**Table of density, mean nearest-neighbour distance and density of states near the Fermi level for crystals that contain cobalt**

The table lists the density, mean nearest-neighbour distance and density of states near the Fermi level of 11 crystals that contain cobalt. All values were calculated with LDA in GPAW.

| crystal | structure | density (g/cm³) | mean nearest-neighbour distance (Å) | DOS within 0.2 eV of the Fermi level (states/eV per atom) |
|---|---|---|---|---|
| MnCoSb | half-Heusler | 8.6 | 2.4494 | 0.503 |
| Al6Co2Ni | P-3m1 | 4.3 | 2.4036 | 0.587 |
| Al2Co | P-3m1 | 4.8 | 2.4034 | 0.648 |
| Hf3Co3Si2Ge | P-6 | 11.2 | 2.4723 | 0.657 |
| Ta3Co3Si2Ge | P-6 | 12.1 | 2.4079 | 0.772 |
| Co2NiSn2 | P3m1 | 9.5 | 2.4309 | 0.919 |
| TaCo6W | P-6m2 | 13.5 | 2.4372 | 0.926 |
| BaCo2As2 | I4/mmm | 7.3 | 2.4851 | 0.970 |
| ScZrInCo2 | Cmmm | 7.8 | 2.5412 | 0.983 |
| CoPd | R-3m | 11.1 | 2.5796 | 1.072 |
| Co2Ru | Amm2 | 11.0 | 2.4537 | 1.280 |

The density of states near the Fermi level is highest for Co2Ru (1.280 states/eV per atom) and lowest for MnCoSb (0.503 states/eV per atom). Crystals with a higher density of states near the Fermi level mostly have a larger mean nearest-neighbour distance. Compare Ta3Co3Si2Ge and MnCoSb. Ta3Co3Si2Ge has a higher density of states near the Fermi level, 0.772 states/eV per atom against 0.503 states/eV per atom. Yet its mean nearest-neighbour distance is smaller, 2.4079 Å against 2.4494 Å.